## Table of maximum atomic spin moments for crystals that contain molybdenum

This entry lists 8 crystals that contain molybdenum together with their maximum atomic spin moments, which I obtained from rev-vdW-DF2 calculations in VASP 6.6.1. The crystal structures were relaxed beforehand with PBEsol, not with the method used here. Unlike the other columns, the mean atomic mass needs no calculation, since the formula fixes it.

```
crystal,structure,max. spin moment of an atom (μB),mean atomic mass (u)
Cr3MoAs4,P2/m,2.546,69.0
CoNi2Mo,Pmmm,0.697,68.1
TiAlCo8Mo2,P3m1,0.747,61.5
NiMoSi,half-Heusler,0.897,60.9
InMo4S8,F-43m,0.193,58.1
Al6WMo,C2/m,0.356,55.2
GaMo4S8,F-43m,0.175,54.6
AlMo4S8,F-43m,0.160,51.3
```

Where the mean atomic mass is higher, the maximum atomic spin moment tends to be larger too, with some exceptions. Compare CoNi2Mo with NiMoSi: the first has the higher mean atomic mass (68.1 u against 60.9 u) and still the smaller maximum atomic spin moment (0.697 μB against 0.897 μB). For the 3 entries that contain sulfur, the mean maximum atomic spin moment comes to 0.176 μB, compared with 1.049 μB for all others.